This table collects PBEsol results for the Young's modulus and density of 7 crystals that contain niobium. I performed the calculations with Quantum ESPRESSO.

| crystal | structure | Young's modulus (GPa) | density (g/cm³) |
|---|---|---|---|
| NbMo3 | Fm-3m | 294.26 | 10.035 |
| KNbS2 | P6_3/mmc | 124.84 | 4.186 |
| KNbO3 | cubic perovskite | 298.77 | 4.728 |
| NbZn3 | Cu3Au type | 208.26 | 8.276 |
| BaSrNbAlO6 | F-43m | 270.01 | 6.016 |
| NbN | I4_1md | 601.56 | 8.333 |
| Ta2NbN3 | P-6m2 | 603.17 | 12.968 |

- In general, the density is higher where the Young's modulus is higher, although the trend is not strict.
- An exception: KNbO3 has a higher Young's modulus than NbZn3 (298.77 GPa against 208.26 GPa), yet its density of 4.728 g/cm³ is lower than the 8.276 g/cm³ of NbZn3.
- A nearly identical Young's modulus (601.56 GPa for NbN, 603.17 GPa for Ta2NbN3) does not imply a similar density: the values are 8.333 g/cm³ and 12.968 g/cm³.
- In terms of density, Ta2NbN3 (12.968 g/cm³) and KNbS2 (4.186 g/cm³) mark the two ends of the set.